Crystals that contain sodium: maximum atomic spin moments

Below are the maximum atomic spin moments of 13 crystals that contain sodium. They were calculated with VASP, using r2SCAN. These calculations started from structures that had already been relaxed with PBEsol. The mean atomic mass followed from the formula and was not part of the calculated results.

| crystal | structure | mean atomic mass (u) | max. spin moment of an atom (μB) |
|---|---|---|---|
| KNaMnF4 | I4mm | 27.57 | 4.6 |
| NaLiTa3MnO8 | R3m | 53.98 | 4.3 |
| Na4Mn4As3P | P4mm | 47.29 | 3.8 |
| NaCrSe2 | R-3m | 58.23 | 3.1 |
| KNaMn2Fe2As4 | Cmm2 | 58.33 | 2.6 |
| NaVSe2 | R-3m | 57.97 | 1.9 |
| NaVO2 | R-3m | 26.48 | 1.8 |
| KNaNiF4 | I4mm | 28.11 | 1.8 |
| NaVO2 | C2/m | 26.48 | 1.7 |
| NaLaRu2O6 | P4/mmm | 46.00 | 1.4 |
| NaNiO2 | P6_3/mmc | 28.42 | 0.9 |
| NaRuO2 | R-3m | 39.01 | 0.9 |
| Na2IrO3 | C2/m | 47.70 | 0.6 |

The maximum atomic spin moment showed no clear dependence on mean atomic mass across the table. The largest maximum atomic spin moment was found for KNaMnF4, at 4.6 μB. The smallest maximum atomic spin moment belonged to Na2IrO3, at 0.6 μB.

Of the entries, 4 contain manganese. Their mean maximum atomic spin moment was 3.8 μB, compared with 1.6 μB for the others. The mean atomic mass of Na4Mn4As3P (47.29 u) was close to that of Na2IrO3 (47.70 u). Their maximum atomic spin moment, however, was clearly different, at 3.8 μB and 0.6 μB. It was not shown by calculations of this kind that all of these crystals can be made, and some exist only on paper.